### Density of states near the Fermi level, volume per atom and density of crystals that contain tantalum

This table gives calculated density of states near the Fermi level, volume per atom and density for 16 crystals that contain tantalum. The calculations used PBEsol and were run in VASP. The mean atomic mass is set by the formula alone, not by the calculations.

| crystal | structure | DOS within 0.2 eV of the Fermi level (states/eV per atom) | volume per atom (Å³) | density (g/cm³) | mean atomic mass (u) |
|---|---|---|---|---|---|
| Na2TaOsO6 | R-3 | 0.437 | 11.6 | 7.3 | 51.3 |
| TiTaSi2Ge2 | F222 | 0.283 | 14.8 | 8.0 | 71.7 |
| TaV2MoC4 | C2/m | 0.455 | 9.7 | 9.1 | 53.4 |
| TaNb4N5 | Amm2 | 0.102 | 10.6 | 9.7 | 62.3 |
| TaSnPbC | P3m1 | 0.641 | 21.1 | 10.2 | 129.7 |
| TaW2Si4Ge2 | Cm | 0.284 | 14.2 | 10.5 | 89.6 |
| TaWMoP3 | Cm | 0.484 | 14.6 | 10.5 | 92.3 |
| TaSn | P6_3mc | 0.984 | 23.6 | 10.5 | 149.8 |
| Ti2TaNbRu4 | P4/mmm | 0.711 | 14.8 | 10.8 | 96.7 |
| TaNbCN | R3m | 0.297 | 10.8 | 11.5 | 75.0 |
| HfTaNb2N4 | R-3m | 0.374 | 10.7 | 11.7 | 75.2 |
| TaW2Mo2 | Cm | 0.421 | 15.9 | 15.5 | 148.1 |
| Ta2W3C2N3 | P3m1 | 0.176 | 10.4 | 15.6 | 97.9 |
| TaNbW2 | Pmmm | 0.678 | 16.5 | 16.2 | 160.4 |
| TaNbW2 | F-43m | 0.659 | 16.5 | 16.2 | 160.4 |
| TaWN | P4/nmm | 0.248 | 12.3 | 17.1 | 126.3 |

By volume per atom, TaSn comes out on top with 23.6 Å³ and TaV2MoC4 at the bottom with 9.7 Å³. Ordering the crystals by rising volume per atom puts them roughly in order of rising mean atomic mass too.

TiTaSi2Ge2 and Ta2W3C2N3 go against this. TiTaSi2Ge2 has the larger volume per atom (14.8 Å³ against 10.4 Å³), yet its mean atomic mass is lower (71.7 u against 97.9 u). Crystals that contain nitrogen (5 of them) average 11.0 Å³ in volume per atom, against 15.8 Å³ for the remainder. Some of these crystals exist only on paper. Whether the others can all be made is not something these calculations show.